## Density, Young's modulus and lattice parameter b of crystals of space group I2_12_12_1 that contain arsenic

The table lists density, Young's modulus and lattice parameter b for 8 crystals of space group I2_12_12_1 that contain arsenic, calculated with r2SCAN in VASP.

| crystal | density (g/cm³) | Young's modulus (GPa) | b (Å) |
|---|---|---|---|
| MgGeSbAs | 4.376 | 63.62 | 6.2508 |
| CdSiSbAs | 5.165 | 74.54 | 6.2057 |
| AlGaBiAs | 5.848 | 86.04 | 6.0225 |
| AlGaSbAs | 4.713 | 96.71 | 5.9240 |
| MgGeAsP | 3.621 | 83.84 | 5.8919 |
| MgSiAsP | 2.985 | 91.27 | 5.8476 |
| CdSiAsP | 4.538 | 98.79 | 5.8443 |
| AlGaAsP | 3.905 | 126.04 | 5.5694 |

Of all entries, AlGaAsP reaches the highest Young's modulus (126.04 GPa), while MgGeSbAs has the lowest (63.62 GPa). As a rule, the entries with higher Young's moduli show smaller lattice parameters b. The trend breaks for AlGaBiAs and MgGeAsP. Although the Young's modulus of AlGaBiAs is higher, at 86.04 GPa against 83.84 GPa, its lattice parameter b of 6.0225 Å is larger than the 5.8919 Å of MgGeAsP. Averaged over the 3 crystals that contain gallium, the Young's modulus is 102.93 GPa. The remaining entries average 82.41 GPa. Calculations of this kind do not show whether all of these crystals can be made. Some of them exist only on paper.